Calculated minimum direct gap, effective electron mass and formation energy in crystals that contain niobium

The table lists minimum direct gap, effective electron mass and formation energy for 11 crystals that contain niobium. All values were calculated with r2SCAN in VASP.

| crystal | structure | minimum direct gap (eV) | electron mass (mₑ) | formation energy (eV/atom) |
|---|---|---|---|---|
| NbCu3Te2S2 | Cmm2 | 1.6 | 0.973 | -0.55 |
| NbFeP | half-Heusler | 1.5 | 0.292 | -0.64 |
| Ta2Nb4S15 | Cm | 0.7 | 0.636 | -0.86 |
| TaNbS5 | P1 | 0.7 | 0.639 | -0.86 |
| NaNbN2 | R-3m | 1.6 | 0.628 | -1.04 |
| NbPb2BiO6 | I4/m | 2.0 | 0.415 | -1.83 |
| TaNb2BiO10 | Amm2 | 1.9 | 1.043 | -2.32 |
| RbKNb2O6 | P4/mmm | 1.9 | 0.415 | -2.77 |
| TaNb2VO10 | Amm2 | 2.3 | 1.236 | -2.78 |
| Nb2O5 | Pmmn | 3.4 | 0.663 | -2.94 |
| TaNbAl2O8 | Immm | 2.0 | 0.936 | -3.14 |

In the table, 3 crystals contain sulfur. Their mean minimum direct gap is 1.0 eV, against 2.1 eV for the rest. In most pairs of crystals, the one with the larger minimum direct gap has the lower formation energy. The tendency fails for NbCu3Te2S2 and Ta2Nb4S15. The minimum direct gap is 1.6 eV for NbCu3Te2S2 and 0.7 eV for Ta2Nb4S15. The formation energy is -0.55 eV/atom for NbCu3Te2S2 and -0.86 eV/atom for Ta2Nb4S15, so that of NbCu3Te2S2 is higher.